**Crystals of three elements: effective hole mass and minimum direct gap**

Listed: effective hole mass and minimum direct gap of 13 crystals of three elements, computed with PW91 in GPAW. The crystal structures had been relaxed with a different method, PBEsol, before these calculations.

```
crystal   structure  hole mass (mₑ)  minimum direct gap (eV)
ZnCO3          R-3c             1.7                     4.66
HfZnO3          R3c             2.7                     3.65
GaAl3N4          Cm             0.7                     3.58
GaAlN2       Pmn2_1             0.6                     3.04
ScTaO4        P-4m2             1.2                     2.97
LuTaO4        P-4m2             1.4                     2.67
AlGa2N3      P6_3mc             0.6                     2.64
Zn6Te5Se         C2             0.2                     1.24
Al2SbAs        C222             0.2                     1.15
Y5GaN6        P-6m2             0.3                     1.01
Cd4SeS3       P-43m             0.3                     0.92
BaTiS3         P3m1             1.0                     0.87
ZnHgS2         P3m1             0.2                     0.45
```

- At 4.66 eV, the minimum direct gap of ZnCO3 is the largest in the table. The smallest is that of ZnHgS2, at 0.45 eV.
- A tendency is seen: as the minimum direct gap rises, the effective hole mass mostly rises with it.
- Compare Zn6Te5Se (minimum direct gap 1.24 eV, effective hole mass 0.2 mₑ) with BaTiS3 (minimum direct gap 0.87 eV, effective hole mass 1.0 mₑ). Zn6Te5Se has the larger minimum direct gap, yet the smaller effective hole mass.
- The tendency is also broken by GaAl3N4 and LuTaO4. The minimum direct gap of GaAl3N4 is larger than that of LuTaO4 (3.58 eV compared with 2.67 eV), yet GaAl3N4 shows a smaller effective hole mass (0.7 mₑ compared with 1.4 mₑ).
- A mean minimum direct gap of 0.75 eV is found for the 3 crystals that contain sulfur, against 2.66 eV for the rest.